Calculated density of states near the Fermi level, maximum shift of a host atom and outward shift of the neighbours for point defects in crystals that contain titanium

The table lists the density of states near the Fermi level, maximum shift of a host atom and outward shift of the neighbours of 7 point defects in crystals that contain titanium, calculated with PBEsol in the unnamed plane-wave code.

| crystal | crystal structure | defect | DOS within 0.4 eV of the Fermi level (states/eV per atom) | max. shift of a host atom (Å) | mean outward shift of neighbours (Å) |
|---|---|---|---|---|---|
| Zr2HfTiSi4 | Pm | Zr-on-Ti antisite, cell of 32 atoms | 0.320 | 0.06 | 0.05 |
| HfTi2WO8 | Cmm2 | Ti vacancy (site 2 of 2), cell of 23 atoms | 0.000 | 0.25 | 0.16 |
| HfTiNbN3 | Imm2 | N vacancy (site 2 of 3), cell of 29 atoms | 0.410 | 0.12 | 0.05 |
| TiNbSi4 | Amm2 | Nb-on-Ti antisite, cell of 30 atoms | 0.415 | 0.04 | 0.03 |
| TiTaNb2C4 | P4mm | C vacancy (next to 5 Nb and 1 Ti), cell of 31 atoms | 0.337 | 0.09 | 0.08 |
| Ti8Si7Ge | C2/m | Ti vacancy (site 1 of 3), cell of 31 atoms | 0.637 | 0.17 | −0.05 |
| Ti4NbN5 | R-3m | Ti-on-Nb antisite, cell of 40 atoms | 0.419 | 0.05 | −0.05 |

A higher density of states near the Fermi level usually goes with a smaller outward shift of the neighbours in this set. The trend fails for the C vacancy in TiTaNb2C4 against the Zr-on-Ti antisite in Zr2HfTiSi4: the C vacancy in TiTaNb2C4 leads in density of states near the Fermi level (0.337 states/eV per atom against 0.320 states/eV per atom), but its outward shift of the neighbours is larger (0.08 Å against 0.05 Å). For the 3 crystals that contain hafnium, the outward shift of the neighbours averages 0.09 Å. The rest average 0.00 Å.